Crystals of space group Pmm2: density, volume per atom and formation energy

For 11 crystals of space group Pmm2, the density, volume per atom and formation energy were calculated with PET-MAD-S 1.6 using UPET 0.3.1, and the results are given below.

```
crystal	density (g/cm³)	volume per atom (Å³)	formation energy (eV/atom)
Al5GaAs6	3.951	22.908	-0.587
AlIn3SbP3	4.598	26.458	-0.357
SiGeSn2	5.016	27.985	0.119
GaIn3As2P2	5.074	25.608	-0.381
ZrNb3Si4	6.046	16.558	-0.397
AlCu6Sn	8.389	13.038	-0.078
ZrHf2TaSi4	8.876	17.340	-0.426
LuHfNbAl	9.486	20.714	-0.079
Hf2SiC	10.102	16.318	-0.311
TaNbN2	11.561	10.840	-1.367
TiIr2W	17.061	14.992	-0.556
```

Volume per atom and density tended to move in opposite directions: where the volume per atom was larger, the density was mostly lower. One exception was SiGeSn2: its volume per atom was larger than that of Al5GaAs6 (27.985 Å³ against 22.908 Å³), yet its density was higher (5.016 g/cm³ against 3.951 g/cm³). Its mean atomic mass of 85 u, against 55 u for Al5GaAs6, made SiGeSn2 the denser crystal even though its volume per atom was larger. At 17.061 g/cm³, TiIr2W showed the highest density of the table. Al5GaAs6 showed the lowest density, at 3.951 g/cm³.

It was not shown by calculations of this kind that all of these crystals can be made, and some exist only on paper.